Listed here are the lattice parameter a and band gap of 14 crystals of space group P2_1/c that contain oxygen, as obtained from LDA calculations run in VASP.

```
crystal	a (Å)	band gap (eV)
LaTaO4	7.5444	3.40
SnAs2O7	6.2794	2.02
BaLa2HfO6	5.7882	3.71
ZrHfO4	5.7689	3.68
AgO	5.6857	0.00
HfWO4	5.6616	0.00
HfTiO4	5.5474	2.14
TiVO4	5.3544	0.00
ZrO2	5.0897	3.59
HfO2	5.0371	3.93
SiTe2O6	5.0363	3.44
VOF	4.9803	0.00
SiS2O6	4.7533	5.20
VRuO4	4.7502	0.00
```

Sorting the crystals by band gap does not bring the lattice parameter a into any recognisable order. Averaged over the 3 crystals that contain vanadium, the band gap is 0.00 eV. The remaining crystals give a mean of 2.83 eV.

With LDA, calculated band gaps usually come out smaller than the measured values.